Films with (110) faces: surface energy, mean nearest-neighbour distance, minimum direct gap and electron affinity

This entry collects calculated values of the surface energy, mean nearest-neighbour distance, minimum direct gap and electron affinity for 10 films with (110) faces. All calculations were carried out in CP2K 2026.2 at the PBE level.

| crystal | crystal structure | film | surface energy (J/m²) | mean nearest-neighbour distance (Å) | minimum direct gap (eV) | electron affinity (eV) |
|---|---|---|---|---|---|---|
| SiGeO4(110) | I4_1md | 4.3 Å | 0.800 | 1.7562 | 2.845 | 6.00 |
| TiO2(110) | P4_2/mnm | 16.2 Å | 0.541 | 1.9064 | 1.584 | 5.78 |
| TiSnS4(110) | Imma | 10.2 Å | 0.229 | 2.4051 | 0.787 | 5.58 |
| BAs(110) | zinc blende | 10.1 Å | 1.460 | 2.0557 | 1.668 | 4.53 |
| TaBiO4(110) | I4_1/amd | 10.5 Å | 0.579 | 1.9281 | 3.008 | 4.52 |
| GePb(110) | zinc blende | 4.6 Å | 0.427 | 2.7880 | 0.826 | 4.14 |
| AgGaS2(110) | I-42d | 6.1 Å | 0.370 | 2.3119 | 2.001 | 3.99 |
| AgInTe2(110) | I-42d | 4.6 Å | 0.199 | 2.7641 | 1.520 | 3.91 |
| PbS(110) | rock salt | 8.5 Å | 0.280 | 2.7762 | 1.437 | 3.25 |
| Y2Si2O7(110) | C2/m | 10.7 Å | 0.930 | 1.7487 | 4.252 | 2.09 |

- A tendency can be seen for the mean nearest-neighbour distance to be smaller in those crystals whose minimum direct gap is larger.
- One departure from this pattern concerns AgGaS2(110) and TiO2(110). The minimum direct gap of AgGaS2(110) is larger (2.001 eV against 1.584 eV), while its mean nearest-neighbour distance is larger (2.3119 Å against 1.9064 Å).
- At the upper end of the minimum direct gap values stands Y2Si2O7(110), with 4.252 eV. At the lower end stands TiSnS4(110), with 0.787 eV.